### Calculated minimum direct gaps for crystals of four elements

This table lists the minimum direct gaps of 17 crystals of four elements, as calculated with MS2 in GPAW. Structures used here come from an earlier relaxation with PBE. The mean atomic mass is not a calculated result but follows from the formula.

| crystal | structure | minimum direct gap (eV) | mean atomic mass (u) |
|---|---|---|---|
| Cs2SnPbBr6 | P4/mmm | 1.1 | 107.1 |
| LiCu2SbI6 | P4/m | 0.2 | 101.7 |
| Be2HgTe2Se | I-4m2 | 1.0 | 92.1 |
| Ga4SbAs2P | Pm | 0.4 | 72.7 |
| BaCaHf2O6 | Imm2 | 4.3 | 63.0 |
| Rb2Na2PBr | P4mm | 0.6 | 54.6 |
| Ba2CaTeO6 | I4/m | 3.5 | 53.8 |
| Ba2TiSnO6 | Fm-3m | 3.1 | 53.7 |
| Al3InAs2P2 | Pmm2 | 1.7 | 50.9 |
| Al2GaAs2P | Cm | 1.9 | 50.8 |
| Li4InAg3S4 | P-43m | 1.2 | 49.5 |
| CaTiTeO2 | P4/mmm | 1.1 | 49.5 |
| Mg3Zn2CdS6 | P3m1 | 2.3 | 42.4 |
| TiGe2SnO6 | R3m | 2.1 | 40.8 |
| Na2SbH2Cl | Pm | 1.1 | 34.2 |
| AlGaBP3 | P3m1 | 1.3 | 33.4 |
| Al2BP2N | P3m1 | 0.4 | 23.5 |

For this set of crystals, minimum direct gap and mean atomic mass vary without any clear connection. Minimum direct gap averages 3.6 eV among the 3 crystals that contain barium and 1.2 eV among the others. Of all entries, BaCaHf2O6 has the largest minimum direct gap, at 4.3 eV, and LiCu2SbI6 the smallest, at 0.2 eV.

These results do not establish that all of the crystals can be made, and some exist only on paper.